Calculations with PBE+U in VASP 6.6.1 give the volume per atom, formation energy and maximum atomic spin moment of 9 crystals of four elements, collected in the table below.

```
crystal	volume per atom (Å³)	formation energy (eV/atom)	max. spin moment of an atom (μB)
NaLa4MnO8 (Cmmm)	14.31	-3.23	3.72
Ba6V5PtO18 (P1)	13.54	-2.74	1.81
NaInNiF6 (P321)	13.34	-2.71	1.85
CaCr4CdO8 (Pmmn)	12.19	-2.39	2.92
VTlW2O8 (Imma)	12.94	-2.11	1.86
KNiHg3F9 (P-6c2)	19.32	-1.98	1.84
NbNiAgO4 (P4_322)	12.90	-1.87	1.80
ZnGaCoO4 (Imma)	10.26	-1.83	0.00
Li3Ni2AuO4 (Fddd)	11.68	-1.24	1.68
```

- By and large, the higher the formation energy, the smaller the maximum atomic spin moment.
- Not every pair fits. With a formation energy of -2.11 eV/atom, VTlW2O8 is ahead of Ba6V5PtO18 at -2.74 eV/atom, but its maximum atomic spin moment of 1.86 μB is larger than the 1.81 μB of Ba6V5PtO18.
- Looking at maximum atomic spin moment alone, NaLa4MnO8 leads with 3.72 μB, and ZnGaCoO4 trails with 0.00 μB.